The table below lists the degree of spin polarisation near the Fermi level, maximum atomic spin moment and volume per atom of 11 crystals that contain osmium, all calculated with PBEsol in GPAW.

| crystal | structure | degree of spin polarisation (%) | max. spin moment of an atom (μB) | volume per atom (Å³) |
|---|---|---|---|---|
| Cs2OsBr3Cl3 | Fmm2 | 100 | 1.30 | 30.9 |
| Rb2OsBr3Cl3 | Fmm2 | 99 | 1.30 | 28.7 |
| K2OsBr3Cl3 | Fmm2 | 97 | 1.30 | 27.4 |
| Na2OsBr3Cl3 | Fmm2 | 96 | 1.29 | 27.3 |
| Tl2OsBr3Cl3 | Fmm2 | 94 | 1.25 | 26.7 |
| K2OsBr2Cl4 | Imm2 | 98 | 1.30 | 26.5 |
| MnOsSn | P6_3/mmc | 20 | 2.93 | 15.8 |
| Ba2CaOsO6 | Fm-3m | 62 | 1.02 | 14.4 |
| GaFe4Os2Sn | Amm2 | 14 | 2.21 | 13.3 |
| CoOs | CsCl type | 64 | 1.21 | 12.2 |
| NbCo3Cu3Os | P-4m2 | 16 | 0.88 | 12.0 |

Of all the crystals here, Cs2OsBr3Cl3 has the largest volume per atom (30.9 Å³), while NbCo3Cu3Os has the smallest (12.0 Å³). On the whole, the volume per atom rises along with the degree of spin polarisation near the Fermi level: where the degree of spin polarisation near the Fermi level is higher, the volume per atom is usually larger too. Not every pair follows the trend. Compare K2OsBr2Cl4 and Na2OsBr3Cl3: the degree of spin polarisation near the Fermi level is 98 % for K2OsBr2Cl4 and 96 % for Na2OsBr3Cl3, while the volume per atom is 26.5 Å³ and 27.3 Å³, so here the volume per atom is smaller for the crystal whose degree of spin polarisation near the Fermi level is higher. Going down the group in Na2OsBr3Cl3 27.3 Å³, K2OsBr3Cl3 27.4 Å³, Rb2OsBr3Cl3 28.7 Å³, Cs2OsBr3Cl3 30.9 Å³, the volume per atom increases from one member to the next.